The table below gives the change in volume per atom, distance to the site's neighbours and density of states near the Fermi level of 13 point defects in crystals that contain niobium. All values come from PBEsol calculations carried out in VASP.

```
crystal      crystal structure                                         defect  change in volume (%)  mean distance to neighbours (Å)  DOS within 0.4 eV of the Fermi level (states/eV per atom)
Ti3Nb3Al2C4               P3m1                                        8.33% N                  -0.5                             2.15                                                       0.33
Ta3Nb                    Fm-3m                      W-doped, cell of 32 atoms                  -0.4                             2.80                                                       1.25
NbWCN                     Pmma                                       12.5% Mo                  -0.1                             2.20                                                       0.26
NbCu                 NiAs type                     Ta-doped, cell of 32 atoms                   0.0                             2.57                                                       0.84
ZrNbC2                    R-3m                     Ta-doped, cell of 28 atoms                   0.0                             2.23                                                       0.29
NbCo4Mo                  F-43m                     Ta-doped, cell of 24 atoms                   0.0                             2.76                                                       1.65
Nb2Si3C5                   R3m                                       16.7% Ta                   0.0                             2.05                                                       0.35
Ti4NbC2N3                  R3m                                        8.33% O                   0.2                             2.20                                                       0.37
TaNbCo6                  Fm-3m                     Zr-doped, cell of 32 atoms                   0.7                             2.58                                                       1.13
Ti2NbN3                   Pmmm                                        16.7% C                   0.9                             2.13                                                       0.41
Nb2AlCu                   Pmmm  25% Zn, +1% biaxial strain in the (001) plane                   1.0                             2.82                                                       0.61
NbSiC2                     R3m                                       14.3% Al                   1.0                             2.05                                                       0.38
NbMoN2                    Imm2                                        6.25% S                   2.9                             2.35                                                       0.42
```

We find no clear connection between the change in volume per atom and the density of states near the Fermi level of these crystals. NbMoN2 with 6.25% S shows the largest change in volume per atom in the table (2.9 %), while Ti3Nb3Al2C4 with 8.33% N shows the smallest (-0.5 %).